### Calculated minimum direct gap, mean nearest-neighbour distance and electron affinity for films with (101) faces that contain oxygen

The table below gives the minimum direct gap, mean nearest-neighbour distance and electron affinity of 10 films with (101) faces that contain oxygen, calculated with r2SCAN in the unnamed code.

| crystal | crystal structure | film | minimum direct gap (eV) | mean nearest-neighbour distance (Å) | electron affinity (eV) |
|---|---|---|---|---|---|
| ZrO2(101) | P4_2/nmc | 11.8 Å | 4.301 | 2.0666 | 2.874 |
| HfO2(101) | P4_2/nmc | 14.6 Å | 4.923 | 2.0580 | 2.264 |
| GeO2(101) | P4_12_12 | 12.3 Å | 3.935 | 1.7593 | 4.911 |
| CaWO4(101) | I4_1/a | 4.7 Å | 5.599 | 1.8525 | 1.997 |
| SiO2(101) | P4_12_12 | 4.1 Å | 6.406 | 1.6254 | 2.256 |
| BeO(101) | P4_2/mnm | 9.3 Å | 6.235 | 1.5613 | 1.259 |
| CaMoO4(101) | I4_1/a | 4.7 Å | 4.828 | 1.8452 | 2.703 |
| TiO2(101) | I4_1/amd | 10.5 Å | 3.418 | 1.8628 | 4.888 |
| BiVO4(101) | I4_1/a | 4.7 Å | 3.487 | 1.7726 | 3.411 |
| YVO4(101) | I4_1/a | 13.7 Å | 3.342 | 1.8050 | 2.821 |

The minimum direct gap is largest for SiO2(101) and smallest for YVO4(101), with values of 6.406 eV and 3.342 eV. In most cases, a crystal whose minimum direct gap is larger has a smaller electron affinity. The trend does not hold for GeO2(101) and YVO4(101). Although GeO2(101) has a larger minimum direct gap (3.935 eV versus 3.342 eV), its electron affinity is larger, at 4.911 eV compared with 2.821 eV.